# Elastic constant C12, transverse speed of sound, density and elastic constant C33 of crystals of four elements

This table lists 10 crystals of four elements with their elastic constant C12, transverse speed of sound, density and elastic constant C33. All values were calculated with PET-OMat-S in UPET 0.3.1.

| crystal | structure | C12 (GPa) | transverse speed of sound (km/s) | density (g/cm³) | C33 (GPa) |
|---|---|---|---|---|---|
| CoNiPdPt | P4mm | 79.2 | 2.53 | 13.083 | 226.09 |
| Ta6AlSiC4 | P-6m2 | 135.7 | 3.32 | 12.480 | 381.61 |
| AlGaIrRu | P4mm | 139.1 | 2.97 | 11.741 | 351.03 |
| HfFeCo3Ni3 | P4mm | 130.5 | 2.78 | 10.199 | 228.40 |
| MnFe3Ni3Pd | P4mm | 65.9 | 2.91 | 8.632 | 284.61 |
| MnFe4Co2Ni3 | P4mm | 18.0 | 2.99 | 8.558 | 227.65 |
| La2VAlO6 | P4/mmm | 115.8 | 3.73 | 6.381 | 276.34 |
| ZnCd5Se4S2 | P3m1 | 39.0 | 1.85 | 5.055 | 85.14 |
| Ti3Cr3Al2C4 | P3m1 | 90.9 | 4.74 | 4.811 | 275.41 |
| AlGaInAs3 | P6_3mc | 39.9 | 2.61 | 4.718 | 120.78 |

The highest elastic constant C12 in the table belongs to AlGaIrRu, at 139.1 GPa, and the lowest to MnFe4Co2Ni3, at 18.0 GPa. As a tendency, elastic constant C12 and elastic constant C33 rise together. Entries with a higher elastic constant C12 generally show a higher elastic constant C33.

Against this tendency, HfFeCo3Ni3 has a higher elastic constant C12 than MnFe3Ni3Pd (130.5 GPa against 65.9 GPa) but a lower elastic constant C33 (228.40 GPa against 284.61 GPa). Likewise, AlGaInAs3 has a higher elastic constant C12 than MnFe4Co2Ni3 (39.9 GPa and 18.0 GPa, respectively), while its elastic constant C33 is lower than that of MnFe4Co2Ni3 (120.78 GPa against 227.65 GPa). Averaged over the 5 crystals that contain aluminium, the elastic constant C12 is 104.3 GPa, against 66.5 GPa for the rest.